The table lists 15 crystals that contain nickel. For each, the Poisson's ratio and mean nearest-neighbour distance come from PET-OMat-S calculations run in UPET.

<table>
<tr><th>crystal</th><th>structure</th><th>Poisson's ratio</th><th>mean nearest-neighbour distance (Å)</th></tr>
<tr><td>Co2Ni2PdSi10</td><td>Imm2</td><td>0.38</td><td>2.3274</td></tr>
<tr><td>NiAgAsBr</td><td>R3m</td><td>0.39</td><td>2.5224</td></tr>
<tr><td>Ni3Ru7</td><td>Amm2</td><td>0.29</td><td>2.5804</td></tr>
<tr><td>Hf2NiRu</td><td>Immm</td><td>0.36</td><td>2.7561</td></tr>
<tr><td>InNiCuSn</td><td>Pmm2</td><td>0.37</td><td>2.6352</td></tr>
<tr><td>Al6Co2NiPtRh2</td><td>Imm2</td><td>0.38</td><td>2.5139</td></tr>
<tr><td>Ti3AlCoNiRh2</td><td>Amm2</td><td>0.40</td><td>2.6034</td></tr>
<tr><td>NiGeTeS</td><td>R3m</td><td>0.31</td><td>2.5425</td></tr>
<tr><td>Fe4Co2NiPt</td><td>C2/m</td><td>0.32</td><td>2.5315</td></tr>
<tr><td>MnFeCoNi</td><td>Pmmn</td><td>0.35</td><td>2.4387</td></tr>
<tr><td>Ni2W3</td><td>Immm</td><td>0.36</td><td>2.6231</td></tr>
<tr><td>Mn5Fe4Co6Ni</td><td>Fmmm</td><td>0.20</td><td>2.4712</td></tr>
<tr><td>TiNiRuW</td><td>P4mm</td><td>0.34</td><td>2.5468</td></tr>
<tr><td>NiPt6IrSi8</td><td>Cm</td><td>0.33</td><td>2.4002</td></tr>
<tr><td>FeNi6Pt</td><td>Fm-3m</td><td>0.28</td><td>2.5421</td></tr>
</table>

Sorting by mean nearest-neighbour distance does not sort the Poisson's ratio in any recognizable way.

Whether each of these crystals can actually be made is not something these calculations show. Some are known only on paper.